**Table of computed maximum zone-centre phonon frequency without LO shift, elastic constant C12 and Debye temperature for crystals of space group I-42m**

Listed below are 9 crystals of space group I-42m together with their maximum zone-centre phonon frequency without LO shift, elastic constant C12 and Debye temperature. These quantities were computed with PET-MAD-S 1.6, and the calculations were run in UPET. Computations of this nature leave open whether every one of these crystals can be produced, and a number of them remain theoretical.

| crystal | max. phonon at Γ, no LO shift (cm⁻¹) | C12 (GPa) | elastic Debye temperature (K) |
|---|---|---|---|
| TiZnCu2Se4 | 306.30 | 63.02 | 223.06 |
| CdAg2SiS4 | 493.54 | 54.05 | 230.23 |
| TiCu2HgTe4 | 278.88 | 45.88 | 154.69 |
| BeAg2GeS4 | 561.91 | 56.76 | 300.64 |
| Hg4Te3Se | 152.66 | 35.95 | 128.31 |
| Mg2ZnCdS4 | 351.80 | 55.41 | 309.35 |
| Cu2AgPSe4 | 353.70 | 55.57 | 232.85 |
| Zn4Te3Se | 201.28 | 38.78 | 234.54 |
| ScAlIn2N4 | 662.97 | 128.08 | 489.60 |

As a rule, though with some deviations, the crystals whose elastic constant C12 is higher are also those whose maximum zone-centre phonon frequency without LO shift is higher. TiZnCu2Se4 and CdAg2SiS4 do not follow the tendency. The elastic constant C12 is 63.02 GPa for TiZnCu2Se4 and 54.05 GPa for CdAg2SiS4, so higher for TiZnCu2Se4, while the maximum zone-centre phonon frequency without LO shift of TiZnCu2Se4 (306.30 cm⁻¹) is lower than that of CdAg2SiS4 (493.54 cm⁻¹). The values of the elastic constant C12 span the interval between 35.95 GPa, found for Hg4Te3Se, and 128.08 GPa, found for ScAlIn2N4. Among the crystals in the table, 3 contain tellurium. Their mean elastic constant C12 is 40.20 GPa, compared with 68.81 GPa for the remainder.